### Formation energy, band gap and effective electron mass computed for crystals of space group Cm that contain nitrogen

Table 1 gives calculated values of formation energy, band gap and effective electron mass for 14 crystals of space group Cm that contain nitrogen. The calculations used PBE and were run in SIESTA 5.4.2. The mean atomic mass requires no calculation beyond the formula of each crystal.

```
crystal        formation energy (eV/atom)  band gap (eV)  mean atomic mass (u)  electron mass (mₑ)
Al3Ga3In2N8                        -0.755           1.29                 39.49                0.16
GaInBN3                            -0.249           1.32                 39.56                0.23
YSc2Ga3N6                          -1.066           0.95                 39.34                0.18
ScAlGa6In4N12                      -0.497           0.71                 46.57                0.11
AlGa5N6                            -0.747           2.06                 38.30                0.18
ScAlIn4N6                          -0.557           0.82                 51.27                0.14
ScAlGaIn3N6                        -0.603           0.93                 47.51                0.15
ScAlInN3                           -1.151           1.78                 38.13                0.24
Al2In3BN6                          -0.494           0.95                 41.11                0.16
YScIn2N4                           -0.913           0.98                 52.44                0.13
AlGa4InN6                          -0.641           1.27                 42.06                0.15
Sc2Ga3InN6                         -0.747           1.14                 41.50                0.16
AlGa2As3N6                         -0.191           1.04                 39.60                0.42
Sc2AlGa3N6                         -0.982           1.94                 34.18                0.22
```

AlGa5N6 shows the largest band gap in the table, with 2.06 eV. ScAlGa6In4N12 lies at the other end, with 0.71 eV. In most cases, a higher mean atomic mass goes with a smaller band gap.

The trend does not hold for AlGa4InN6 relative to YSc2Ga3N6. The mean atomic mass is higher for AlGa4InN6 (42.06 u) than for YSc2Ga3N6 (39.34 u). The band gap of AlGa4InN6 (1.27 eV) is nonetheless larger than that of YSc2Ga3N6 (0.95 eV). Averaged over the 10 crystals that contain indium, the band gap is 1.12 eV. For the rest of the table the mean is 1.50 eV.